Results for crystals that contain titanium: minimum direct gaps

This table contains minimum direct gaps of 10 crystals that contain titanium, computed at the revTPSS level with VASP. The geometries used here were obtained from an earlier relaxation with PBE. The mean atomic mass is not a calculated result. It follows directly from the chemical formula.

```
crystal                mean atomic mass (u)  minimum direct gap (eV)
ZrTiS4 (P2_1/m)                          45                      0.7
TiWO5 (I4mm)                             45                      0.8
HfTi2GeO8 (Pmmm)                         40                      1.7
TiPtSi (half-Heusler)                    90                      1.8
HfTiPb2O6 (P4mm)                         74                      2.2
TiSnPb2O6 (P4/mmm)                       68                      2.3
ZrTi2Pb3O9 (Pmm2)                        64                      2.4
Ba2HfTiO6 (Fm-3m)                        60                      2.4
BaSrTi2O6 (Pm)                           42                      2.7
ZrTiPb2O6 (P4mm)                         65                      2.8
```

Within this set, the minimum direct gap and the mean atomic mass vary without a clear connection. The mean minimum direct gap is 2.4 eV for the 4 crystals that contain lead and 1.7 eV for all others. ZrTiPb2O6 shows the largest minimum direct gap of the table and ZrTiS4 the smallest.